This table holds calculated formation energy and volume per atom for 10 crystals that contain nickel. I ran the calculations in VASP at the PBE level.

```
crystal        structure  formation energy (eV/atom)  volume per atom (Å³)
CoNi6PtSi4            Pm                       -0.54                  11.5
Fe6Co2Ni3Pt           Pm                       -0.05                  11.8
Er3NiB5P2           Cmcm                       -0.47                  12.8
CoNiPd2Si2Ge2         Pm                       -0.39                  14.3
FeNi2Pb2            Pnma                        0.24                  17.1
YCo2NiSn2          P-62m                       -0.30                  17.4
PrEr4Al12Ni3        R-3m                       -0.34                  18.7
Ni2HgSe3           P-3m1                       -0.28                  19.8
YFeNi4Se8          F-43m                       -0.37                  20.8
La2ZnNiSe6           R-3                       -1.08                  23.0
```

Knowing the volume per atom of a crystal in this table tells little about its formation energy. Of the crystals listed, La2ZnNiSe6 has the largest volume per atom (23.0 Å³) and CoNi6PtSi4 the smallest volume per atom (11.5 Å³). Because PBE usually overestimates volumes slightly, the densities given here are likely slightly below measured values.